For 16 crystals that contain silicon, the volumes per atom were calculated with PBE using VASP, and the table gives the results. The mean atomic mass column is derived from each formula rather than computed. With PBE, volumes come out slightly large and densities slightly low compared with measurement.

| crystal | volume per atom (Å³) | mean atomic mass (u) |
|---|---|---|
| SiPbI2 (R-3m) | 32.57 | 122.27 |
| Cs2NbSi6 (R-3) | 31.83 | 58.58 |
| TiSiTe3 (cubic perovskite) | 30.05 | 91.75 |
| CsSi4Sb2 (I4/mmm) | 28.84 | 69.82 |
| SiTe3 (P6_3/mmc) | 28.83 | 102.72 |
| Hf2Si3 (P6/mmm) | 23.21 | 88.25 |
| Si5Se (P-62m) | 22.88 | 36.57 |
| CaSi2 (CdI2 type) | 21.61 | 32.08 |
| IrSi2Ge2 (Immm) | 16.56 | 78.73 |
| Si8N (P4/mmm) | 15.40 | 26.52 |
| Mo2Si5 (P6/mmm) | 13.97 | 47.48 |
| Si2F (Cmcm) | 13.75 | 25.06 |
| TaWSi4 (F-43m) | 13.60 | 79.52 |
| Si5C (P6/mmm) | 13.39 | 25.41 |
| Si2N (P1) | 13.10 | 23.39 |
| CoSi2 (P6/mmm) | 12.51 | 38.37 |

In most pairs, the crystal with the larger volume per atom also has the higher mean atomic mass. Compare Si5Se with TaWSi4: the volume per atom is 22.88 Å³ against 13.60 Å³, while the mean atomic mass is 36.57 u against 79.52 u, so Si5Se has the lower mean atomic mass despite the larger volume per atom. Another case runs against the trend. Cs2NbSi6 has a larger volume per atom than Hf2Si3, 31.83 Å³ against 23.21 Å³, but its mean atomic mass of 58.58 u is lower than the 88.25 u of Hf2Si3. With almost equal volumes per atom of 13.60 Å³ and 13.39 Å³, the crystals TaWSi4 and Si5C still differ in mean atomic mass, at 79.52 u and 25.41 u. Of all entries, SiPbI2 reaches the largest volume per atom (32.57 Å³) and CoSi2 the smallest (12.51 Å³).